### Computed maximum shift of a host atom and density of states near the Fermi level for tungsten vacancies in crystals that contain tungsten

For 11 tungsten vacancies in crystals that contain tungsten, I calculated the maximum shift of a host atom and density of states near the Fermi level with r2SCAN as implemented in the unnamed code. The results are collected in the following table.

```
crystal	crystal structure	defect	max. shift of a host atom (Å)	DOS within 0.4 eV of the Fermi level (states/eV per atom)
TiW	P2_1/m	W vacancy, cell of 31 atoms	0.38	1.143
Ta3W2	Fmmm	W vacancy, cell of 34 atoms	0.12	0.914
Ta4Ru3W	I4/mmm	W vacancy, cell of 31 atoms	0.07	0.736
W5Ge3	P6_3/mcm	W vacancy (8-fold site), cell of 31 atoms	0.19	0.610
W4Mo3	I4/mmm	W vacancy (next to 8 Mo), cell of 34 atoms	0.02	0.519
AlW2N	P6_3/mmc	W vacancy, cell of 31 atoms	0.10	0.511
TaW7N8	Pm	W vacancy (site 2 of 7), cell of 31 atoms	0.15	0.382
VW2N3	Amm2	W vacancy (site 1 of 2), cell of 29 atoms	0.09	0.308
Hf3W3C5	Cm	W vacancy (site 2 of 2), cell of 32 atoms	0.13	0.299
WSiGe	C2/m	W vacancy, cell of 35 atoms	0.13	0.153
WMoSi2Ge2	Cmmm	W vacancy, cell of 35 atoms	0.08	0.126
```

The smallest maximum shift of a host atom in this set is that of the W vacancy in W4Mo3 (0.02 Å), and the largest is that of the W vacancy in TiW (0.38 Å). I could not identify a clear trend linking the densities of states near the Fermi level to the maximum shifts of a host atom in this set.